## Crystals of two elements and their calculated minimum direct gaps

The following table gives minimum direct gaps for 13 crystals of two elements. The values were obtained from WC calculations performed with Elk. Prior to these calculations, all structures were relaxed using PBEsol. The values of mean atomic mass derive from the composition, not from the calculations.

| crystal | structure | minimum direct gap (eV) | mean atomic mass (u) |
|---|---|---|---|
| BN | wurtzite | 8.239 | 12 |
| Al2O3 | R-3c | 6.047 | 20 |
| BP | wurtzite | 2.723 | 21 |
| LiCl | rock salt | 6.347 | 21 |
| TiC | zinc blende | 0.356 | 30 |
| BAs | wurtzite | 2.122 | 43 |
| SrO | rock salt | 3.285 | 52 |
| BSb | wurtzite | 1.282 | 66 |
| CdS | wurtzite | 1.063 | 72 |
| MgTe | wurtzite | 2.378 | 76 |
| HgF2 | fluorite | 0.797 | 80 |
| ZnTe | wurtzite | 1.226 | 96 |
| OsSi | P2_13 | 0.560 | 109 |

- As a rule, though not without exception, the crystals with a higher mean atomic mass show a smaller minimum direct gap.
- MgTe and TiC run against this tendency. The mean atomic mass of MgTe is higher (76 u against 30 u), yet its minimum direct gap is larger (2.378 eV against 0.356 eV).
- In terms of minimum direct gap, BN (8.239 eV) and TiC (0.356 eV) mark the two ends of the range.